**Calculated substitution energy and change in volume per atom of carbon-doped crystals that contain boron**

This table holds calculated substitution energy and change in volume per atom for 6 carbon-doped crystals that contain boron. The calculations were done in the unnamed code at the PBEsol level.

| crystal | crystal structure | defect | substitution energy (eV) | change in volume (%) |
|---|---|---|---|---|
| MgB2 | P6/mmm | C-doped, cell of 72 atoms | 0.1 | -0.458 |
| LaRh3B | Pm-3m | C-doped, cell of 40 atoms | 1.2 | -0.257 |
| NbB | Cmcm | C-doped, cell of 28 atoms | 1.5 | -0.661 |
| WB4 | Immm | C-doped, +1.5% biaxial strain in the (001) plane, cell of 40 atoms | 2.0 | -0.297 |
| Ni2B | I4/mcm | C-doped, cell of 24 atoms | 2.2 | -0.159 |
| Ca3LiMgB3N6 | R-3m | C-doped, cell of 28 atoms | 4.3 | 1.223 |

On the whole, a higher substitution energy goes together with a larger change in volume per atom in this table. One exception is C-doped NbB. Its substitution energy is higher than that of C-doped MgB2 (1.5 eV against 0.1 eV), and still its change in volume per atom, at -0.661 %, is smaller than that of C-doped MgB2, at -0.458 %. No crystal in the table exceeds the substitution energy of C-doped Ca3LiMgB3N6, which is 4.3 eV, and none falls below that of C-doped MgB2, which is 0.1 eV.